Computed maximum lasting d-shell moment, Sommerfeld coefficient and maximum instantaneous d-shell moment of crystals of space group C2

Below are PBEsol+DMFT values of maximum lasting d-shell moment, Sommerfeld coefficient and maximum instantaneous d-shell moment for 8 crystals of space group C2, obtained with w2dynamics 1.1.5 on the bands of Quantum ESPRESSO 7.5. Geometries come from an earlier relaxation with r2SCAN. DMFT describes the paramagnet at 600 K. Unlike the other columns, the mean atomic mass is fixed by the formula alone.

| crystal | max. lasting moment of a d shell (μB) | Sommerfeld coefficient γ (mJ/(K²·mol of atoms)) | mean atomic mass (u) | max. instantaneous moment of a d shell (μB) |
|---|---|---|---|---|
| Ga4Co6GeSn3 | 0.289 | 3.001 | 75.80 | 1.379 |
| Ga4Co6Ge3Sn | 0.247 | 1.883 | 69.22 | 1.374 |
| ZrTiSi3Ge | 0.107 | 0.906 | 49.33 | 1.620 |
| W2Mo4Si3 | 0.090 | 1.008 | 92.86 | 1.761 |
| TiTaSi3Ge | 0.064 | 0.640 | 64.28 | 1.625 |
| HfTiSi3Ge | 0.043 | 0.866 | 63.87 | 1.621 |
| TiNbSi3Ge | 0.037 | 0.676 | 49.61 | 1.715 |
| CuAsN2 | 0.008 | 1.982 | 41.62 | 0.261 |

Ga4Co6GeSn3 has the largest Sommerfeld coefficient (3.001 mJ/(K²·mol of atoms)), TiTaSi3Ge the smallest (0.640 mJ/(K²·mol of atoms)). Maximum instantaneous d-shell moment and Sommerfeld coefficient tend to move in opposite directions across the table. An exception is W2Mo4Si3: its maximum instantaneous d-shell moment is larger than that of TiTaSi3Ge (1.761 μB against 1.625 μB), yet its Sommerfeld coefficient is larger (1.008 mJ/(K²·mol of atoms) against 0.640 mJ/(K²·mol of atoms)).